# Calculated density of states near the Fermi level and product of resistivity and mean free path for crystals that contain platinum

Calculations with PBEsol in VASP 6.6.1 gave the density of states near the Fermi level and product of resistivity and mean free path for 12 crystals that contain platinum, which are tabulated below.

```
crystal      structure  DOS within 0.2 eV of the Fermi level (states/eV per atom)  resistivity × mean free path (×10⁻¹⁶ Ω m²)
Hg4Pt            Im-3m                                                      0.201                                       31.54
PtSnSb          Pmn2_1                                                      0.321                                       18.22
Au3Pt            P-6m2                                                      0.368                                        9.04
Al4Pt           I4/mmm                                                      0.384                                        9.38
Ni3PtSiGe         P3m1                                                      0.552                                        9.37
YPt2       cubic Laves                                                      0.562                                       16.92
NbPtRu2         P4/mmm                                                      0.792                                        7.86
PtRu5            P-6m2                                                      0.906                                        5.54
AlCoPt2            R3m                                                      0.986                                        8.37
Co2NiPt           Cmmm                                                      1.110                                        6.33
AgPt2           I4/mmm                                                      1.200                                        6.45
Ni2Pt        CdI2 type                                                      1.581                                        4.67
```

The data showed a general tendency for the density of states near the Fermi level to be lower where the product of resistivity and mean free path was larger. The tendency did not hold for YPt2 compared with Au3Pt: with a larger product of resistivity and mean free path (16.92 ×10⁻¹⁶ Ω m² against 9.04 ×10⁻¹⁶ Ω m²), YPt2 had a higher density of states near the Fermi level, 0.562 states/eV per atom against 0.368 states/eV per atom. The mean density of states near the Fermi level was 1.081 states/eV per atom among the 3 crystals that contain nickel and 0.636 states/eV per atom among the others.